## Calculated band gap, density of states near the Fermi level and volume per atom for crystals of space group R3m

Here are 8 crystals of space group R3m with their band gap, density of states near the Fermi level and volume per atom. The values come from r2SCAN calculations run in VASP 6.6.1.

```
crystal    band gap (eV)  DOS within 0.2 eV of the Fermi level (states/eV per atom)  volume per atom (Å³)
MgSnSb2              0.0                                                      0.105                  34.8
Ge5Sn4Pb             0.0                                                      0.092                  29.5
Ga2PN                0.0                                                      0.053                  15.7
LiTiO2               0.0                                                      0.392                   9.3
HfTa2MoC4            0.0                                                      0.310                  11.2
TaSiC2               0.0                                                      0.361                  12.3
Si9C                 0.0                                                      0.030                  18.2
ZrVCN                0.0                                                      0.441                  10.7
```

Crystals with a higher density of states near the Fermi level mostly have a smaller volume per atom, though not in every case. This does not hold for MgSnSb2 and Ga2PN, though: the density of states near the Fermi level of MgSnSb2 is higher (0.105 states/eV per atom compared with 0.053 states/eV per atom), yet its volume per atom is larger than that of Ga2PN (34.8 Å³ compared with 15.7 Å³).